## Formation energy and net spin moment per atom of crystals of space group C2/c

The table below lists the formation energy and net spin moment per atom of 8 crystals of space group C2/c, as calculated with PBEsol in VASP 6.6.1. Of the quantities listed, only the mean atomic mass is obtained from the formula rather than from the calculations.

| crystal | mean atomic mass (u) | formation energy (eV/atom) | net moment per atom (μB) |
|---|---|---|---|
| KFeS2 | 39.77 | -0.85 | 0.0 |
| KFeSe2 | 63.22 | -0.70 | 0.0 |
| KFeTe2 | 87.54 | -0.41 | 0.0 |
| NaNiTe2 | 84.22 | -0.33 | 0.1 |
| NbVO4 | 34.64 | -2.55 | 0.3 |
| NiPd3 | 94.49 | 0.04 | 0.5 |
| Mo2F5 | 40.98 | -1.75 | 1.0 |
| FeCo3 | 58.16 | 0.03 | 1.8 |

The formation energy does not follow the net spin moment per atom in any evident way here. Of the crystals in the table, 3 contain potassium. Their mean net spin moment per atom is 0.0 μB, and that of the others 0.7 μB.